# Crystals that contain strontium compared by formation energy, effective electron mass and band gap

For 10 crystals that contain strontium, the table gives formation energy, effective electron mass and band gap. Everything in it was computed with revTPSS in VASP 6.6.1.

| crystal | structure | formation energy (eV/atom) | electron mass (mₑ) | band gap (eV) |
|---|---|---|---|---|
| Sr2SiO4 | I4/mmm | -2.9093 | 0.527 | 4.221 |
| Sr2LaNbO6 | I4/m | -2.9326 | 0.909 | 3.034 |
| Sr2NbAlO6 | I4/m | -2.9937 | 0.881 | 2.866 |
| Sr2NbBiO6 | I4/m | -2.4122 | 0.595 | 1.973 |
| SrCaTeS | R3m | -1.9854 | 0.378 | 1.564 |
| BaSrIN | R3m | -1.1588 | 0.550 | 1.541 |
| Sr2PbO4 | I4/mmm | -2.0419 | 0.383 | 1.409 |
| Sr2ZnTeO6 | Fm-3m | -2.0598 | 0.231 | 1.386 |
| BaSrZnTeO6 | F-43m | -2.0414 | 0.207 | 1.090 |
| Sr2NbSbO6 | I4/m | -2.3999 | 0.465 | 0.937 |

Broadly, the crystals with a larger effective electron mass are the ones with a larger band gap, though there are exceptions. A case that breaks the pattern is Sr2NbAlO6. Its effective electron mass is larger than that of Sr2SiO4 (0.881 mₑ vs. 0.527 mₑ), and still its band gap is smaller, 2.866 eV against 4.221 eV for Sr2SiO4. The mean effective electron mass is 0.272 mₑ among the 3 crystals that contain tellurium and 0.616 mₑ among the remaining ones.